# Results for crystals that contain tellurium: densities of states near the Fermi level

The table lists the densities of states near the Fermi level of 11 crystals that contain tellurium, calculated with vdW-DF-cx in VASP. Before the calculations, each crystal structure was relaxed with rVV10. The mean atomic mass is not a calculated result but follows from the chemical formula.

```
crystal            DOS within 0.2 eV of the Fermi level (states/eV per atom)  mean atomic mass (u)
CdSnTeSe (R3m)                                                         0.142                 109.4
HgSnTeSe (R3m)                                                         0.430                 131.5
Sn2Pb2Te3Se3 (Cm)                                                      0.451                 127.2
TiVTe4 (P2/m)                                                          0.628                 101.5
SnPbTeSe2 (R3m)                                                        0.402                 122.3
GeSnTeSe2 (R3m)                                                        0.383                  95.4
VSnTe4 (P2/m)                                                          0.798                 113.3
CdSnTeSe2 (R3m)                                                        0.457                 103.3
Si2Pb2Te3Se3 (Cm)                                                      0.288                 109.0
NbSnTe4 (P3m1)                                                         0.855                 120.3
VPtTe4 (P2/m)                                                          0.676                 126.1
```

Across these crystals, the mean atomic mass does not follow the density of states near the Fermi level in any evident way. Averaged over the 7 crystals that contain selenium, the density of states near the Fermi level is 0.365 states/eV per atom. The remaining crystals average 0.739 states/eV per atom.